# Crystals of space group Immm: density and volume per atom

The density and volume per atom of 10 crystals of space group Immm are shown below. They were computed with the unnamed plane-wave code at the r2SCAN level. The mean atomic mass comes from the formula alone, not from the calculations.

| crystal | density (g/cm³) | volume per atom (Å³) | mean atomic mass (u) |
|---|---|---|---|
| Sc2Al | 2.8 | 22.88 | 39 |
| SnO3 | 6.4 | 10.82 | 42 |
| Sr2CuO3 | 5.5 | 14.41 | 48 |
| Cs2O2 | 4.7 | 26.29 | 74 |
| La2FeCo2C | 7.2 | 17.88 | 77 |
| Br | 4.2 | 31.57 | 80 |
| YSe2 | 5.3 | 25.82 | 82 |
| Rb2BiSb2 | 5.4 | 38.38 | 125 |
| Sr2CdPt2 | 9.0 | 24.89 | 136 |
| Ba2BiSb2 | 6.5 | 37.34 | 145 |

The volume per atom of Rb2BiSb2 is 38.38 Å³. This is the largest value in the table. The volume per atom of SnO3 is the smallest, at 10.82 Å³. Crystals with a higher mean atomic mass mostly have a larger volume per atom as well. Sr2CdPt2 and Br are an exception. Sr2CdPt2 has the higher mean atomic mass (136 u against 80 u). Yet its volume per atom is smaller, at 24.89 Å³ against 31.57 Å³. Averaged over the 3 crystals that contain oxygen, the volume per atom is 17.17 Å³. Averaged over the others, it is 28.39 Å³.